Below you'll find the band gap and surface energy of 20 films with (11-20) faces that contain antimony. Everything was calculated in Quantum ESPRESSO at the PBE level.

```
crystal            crystal structure    film  band gap (eV)  surface energy (J/m²)
Li2NbSbO6(11-20)                 R-3   7.8 Å           2.05                  1.140
Al3Sb2As(11-20)                 P3m1   4.3 Å           1.60                  0.447
In2SbAs(11-20)                  P3m1   4.5 Å           1.57                  0.273
AlSb(11-20)                 wurtzite   4.4 Å           1.54                  0.434
AlGa2SbAs2(11-20)               P3m1   4.2 Å           1.49                  0.411
InSb(11-20)                 wurtzite   4.7 Å           1.40                  0.270
Ga5SbAs4(11-20)                  R3m   4.1 Å           1.36                  0.387
In5Sb2As2P(11-20)                R3m   4.5 Å           1.33                  0.306
Ga5SbAs2P2(11-20)                R3m   8.1 Å           1.01                  0.506
Al2Ga3Sb5(11-20)                 R3m   8.8 Å           0.71                  0.481
AlGaSbP(11-20)                  P3m1   6.2 Å           0.52                  0.457
B2SbAs(11-20)                    R3m   7.2 Å           0.38                  1.158
In2BiSb(11-20)                   R3m   7.2 Å           0.24                  0.314
BiSb(11-20)                      R3m  11.2 Å           0.15                  0.380
FeSb(11-20)                NiAs type   6.0 Å           0.00                  1.210
InAu2BiSb2(11-20)                R3m   9.3 Å           0.00                  0.379
InAuSb2(11-20)                   R3m   4.5 Å           0.00                  0.306
Ni2SbTe2(11-20)             P6_3/mmc   5.8 Å           0.00                  0.747
InCuAuSb(11-20)                 P3m1   6.5 Å           0.00                  0.659
PtSb(11-20)                NiAs type  10.6 Å           0.00                  0.642
```

FeSb(11-20) has the highest surface energy here, 1.210 J/m². At the other end is InSb(11-20), with 0.270 J/m². If you try to line up surface energy against band gap here, no pattern really shows up.

The 7 crystals that contain indium have a mean surface energy of 0.358 J/m², the rest 0.646 J/m². Ga5SbAs4(11-20) and BiSb(11-20) show that matching surface energy doesn't mean matching band gap: 0.387 J/m² and 0.380 J/m² for surface energy, but 1.36 eV and 0.15 eV for band gap.